**Calculated electron affinity, ionisation energy and minimum direct gap for films with (110) faces**

The following table gives calculated values of electron affinity, ionisation energy and minimum direct gap for 9 films with (110) faces. All calculations used HSEsol and were run in VASP 6.6.1. These calculations start from structures relaxed with PBE.

| crystal | crystal structure | film | electron affinity (eV) | ionisation energy (eV) | minimum direct gap (eV) |
|---|---|---|---|---|---|
| CsH(110) | CsCl type | 10.9 Å | 0.8 | 3.468 | 3.480 |
| KI(110) | CsCl type | 6.1 Å | 1.8 | 5.834 | 4.052 |
| Li3Sb(110) | Fm-3m | 4.6 Å | 2.7 | 3.809 | 1.137 |
| InAs(110) | zinc blende | 4.4 Å | 3.4 | 5.576 | 2.196 |
| GaCuS2(110) | I-42d | 7.6 Å | 3.7 | 6.219 | 2.494 |
| SnS(110) | Pnma | 3.8 Å | 4.2 | 5.736 | 1.634 |
| CdSe(110) | zinc blende | 11.0 Å | 4.3 | 6.330 | 2.004 |
| SiO2(110) | C222_1 | 13.1 Å | 4.5 | 7.657 | 3.171 |
| InN(110) | zinc blende | 8.9 Å | 4.9 | 5.950 | 1.103 |

In general, the larger the electron affinity, the higher the ionisation energy, although the trend is not strict. Compare InAs(110) and KI(110): the electron affinity is 3.4 eV for InAs(110) and 1.8 eV for KI(110), so InAs(110) has the larger electron affinity. Its ionisation energy, however, is lower: 5.576 eV against 5.834 eV. Another counterexample follows from the values for InN(110) and CdSe(110). The electron affinity is 4.9 eV for InN(110) and 4.3 eV for CdSe(110), and the ionisation energy is 5.950 eV for InN(110) and 6.330 eV for CdSe(110), so InN(110) has the larger electron affinity but its ionisation energy is lower. The largest electron affinity in the table belongs to InN(110), with 4.9 eV. The smallest belongs to CsH(110), with 0.8 eV.